The table lists the calculated maximum shift of a host atom and outward shift of the neighbours of 10 point defects in crystals that contain gold, obtained with r2SCAN in VASP.

```
crystal,crystal structure,defect,max. shift of a host atom (Å),mean outward shift of neighbours (Å)
Au2Pb,cubic Laves,"Pb vacancy, cell of 23 atoms",0.5,-0.08
Au3Pt,Cu3Au type,"Au vacancy, cell of 31 atoms",0.1,-0.06
ZnAu,CsCl type,"Zn vacancy, cell of 31 atoms",0.0,-0.04
AuPd3,Cu3Au type,"Pd vacancy, cell of 31 atoms",0.1,-0.04
YAuPb,half-Heusler,"Au-on-Y antisite, cell of 24 atoms",0.0,-0.03
SrAuSi3,I4mm,"Si-on-Au antisite, cell of 25 atoms",0.1,0.00
ScAu3,P6_3/mmc,"Au-on-Sc antisite, cell of 24 atoms",0.1,0.02
MgAu,CsCl type,"Au-on-Mg antisite, cell of 32 atoms",0.1,0.07
Au2Bi,cubic Laves,"Bi-on-Au antisite, cell of 24 atoms",0.2,0.08
Sr2Au2AsP,P-6m2,"Au-on-As antisite, cell of 24 atoms",0.1,0.14
```

The outward shift of the neighbours is largest for the Au-on-As antisite in Sr2Au2AsP (0.14 Å) and smallest for the Pb vacancy in Au2Pb (-0.08 Å). Across the table, the outward shift of the neighbours gives no clear indication of the maximum shift of a host atom.